## Calculated mean nearest-neighbour distance, surface energy and work function for films with (110) faces

The table covers 8 films with (110) faces. For each one it lists the mean nearest-neighbour distance, surface energy and work function, as calculated in CP2K 2026.2 with LDA.

| crystal | crystal structure | film | mean nearest-neighbour distance (Å) | surface energy (J/m²) | work function (eV) |
|---|---|---|---|---|---|
| SnSe(110) | rock salt | 6.3 Å | 2.870 | 0.640 | 4.332 |
| PbS(110) | rock salt | 6.3 Å | 2.827 | 0.753 | 4.407 |
| YMg(110) | CsCl type | 8.1 Å | 3.166 | 1.087 | 3.825 |
| Al4Cu(110) | I4/mmm | 6.0 Å | 2.628 | 1.242 | 4.597 |
| NiSi(110) | Pmmn | 4.4 Å | 2.301 | 1.365 | 5.104 |
| Al2NiCu(110) | P4/mmm | 6.2 Å | 2.430 | 1.610 | 4.794 |
| CoSi2(110) | fluorite | 3.8 Å | 2.252 | 1.994 | 4.983 |
| AlCo(110) | CsCl type | 8.0 Å | 2.381 | 2.569 | 5.022 |

Compare mean nearest-neighbour distance and surface energy and you find that the larger the mean nearest-neighbour distance, the lower the surface energy, in most but not all cases. The tendency does not hold everywhere. Take YMg(110) and SnSe(110): YMg(110) has the larger mean nearest-neighbour distance, 3.166 Å against 2.870 Å, but its surface energy of 1.087 J/m² is higher than the 0.640 J/m² of SnSe(110).

Of all the crystals listed, AlCo(110) has the highest surface energy (2.569 J/m²) and SnSe(110) the lowest (0.640 J/m²). It helps to group the crystals. Those that contain aluminium, 3 in all, have a mean surface energy of 1.807 J/m², while the others come to 1.168 J/m².